### Change in volume per atom, distance to the site's neighbours and substitution energy across point defects in crystals that contain zinc

Here are 9 point defects in crystals that contain zinc with their change in volume per atom, distance to the site's neighbours and substitution energy. The values come from r2SCAN calculations run in the unnamed code.

\begin{tabular}{lrrrrr}
\hline
crystal & crystal structure & defect & change in volume (\%) & mean distance to neighbours (Å) & substitution energy (eV) \\
\hline
HgZnTe2 & R3m & Ga-doped, cell of 28 atoms & 1.44 & 2.8025 & 1.091 \\
MgZnTe2 & R3m & Al-doped, cell of 32 atoms & 1.28 & 2.7180 & 1.326 \\
MgZnSe2 & R3m & Ga-doped, cell of 28 atoms & 1.62 & 2.6045 & 1.509 \\
Mg2Zn4Te3S3 & Cm & Ga-doped, cell of 36 atoms & 1.11 & 2.5340 & 1.540 \\
Cu2ZnSnS4 & I-4 & Cd-doped, cell of 32 atoms & -0.04 & 2.5032 & 0.322 \\
ZnS & wurtzite & Hf-doped, cell of 36 atoms & 2.06 & 2.4787 & 1.702 \\
ZnCu2GeSe4 & I-42m & P-doped, cell of 32 atoms & -0.95 & 2.2651 & 0.724 \\
MgZnO2 & P3m1 & Ga-doped, cell of 32 atoms & 0.90 & 1.8883 & 0.372 \\
Sr2ZnMoO6 & I4/m & V-doped, cell of 40 atoms & -1.50 & 1.8810 & 0.988 \\
\hline
\end{tabular}

On the whole, change in volume per atom goes up with substitution energy: where the substitution energy is higher, the change in volume per atom tends to be larger too. Ga-doped Mg2Zn4Te3S3 and Ga-doped HgZnTe2 go against this. Ga-doped Mg2Zn4Te3S3 has the higher substitution energy of the two (1.540 eV against 1.091 eV), yet its change in volume per atom is smaller: 1.11 % against 1.44 %.

V-doped Sr2ZnMoO6 and Cd-doped Cu2ZnSnS4 are another exception: V-doped Sr2ZnMoO6 has the higher substitution energy (0.988 eV against 0.322 eV), yet its change in volume per atom is smaller (-1.50 % against -0.04 %). Of all the crystals here, Cd-doped Cu2ZnSnS4 has the lowest substitution energy, 0.322 eV, and Hf-doped ZnS the highest, 1.702 eV.